## Mean nearest-neighbour distance, surface energy and ionisation energy of films that contain phosphorus

Calculated values (LDA, GPAW) of the mean nearest-neighbour distance, surface energy and ionisation energy for 9 films that contain phosphorus follow.

| crystal | crystal structure | film | mean nearest-neighbour distance (Å) | surface energy (J/m²) | ionisation energy (eV) |
|---|---|---|---|---|---|
| CuPN2(110) | I-42d | 9.3 Å | 1.7057 | 1.96 | 6.0 |
| BP(11-20) | wurtzite | 9.5 Å | 1.8961 | 2.01 | 5.7 |
| GaAlP2(100) | Pmn2_1 | 3.8 Å | 2.2835 | 0.82 | 6.1 |
| Al2GaAsP2(11-20) | P3m1 | 3.9 Å | 2.3040 | 0.80 | 5.9 |
| AlP(110) | zinc blende | 9.6 Å | 2.3284 | 1.09 | 5.9 |
| Al2GaP3(010) | Imm2 | 17.5 Å | 2.3397 | 1.12 | 5.7 |
| AlInAsP(11-20) | R3m | 4.0 Å | 2.3706 | 0.65 | 5.7 |
| Al2In2As3P(010) | Cm | 10.2 Å | 2.4353 | 0.74 | 5.3 |
| In3As2P(010) | Imm2 | 12.7 Å | 2.5425 | 0.65 | 5.1 |

Of all entries, GaAlP2(100) has the highest ionisation energy, at 6.1 eV, and In3As2P(010) the lowest, at 5.1 eV. Mean nearest-neighbour distance and ionisation energy tend to move in opposite directions in this table. Compare AlP(110) with BP(11-20): mean nearest-neighbour distance 2.3284 Å against 1.8961 Å, ionisation energy 5.9 eV against 5.7 eV. The mean nearest-neighbour distance of AlP(110) is larger, yet its ionisation energy is higher.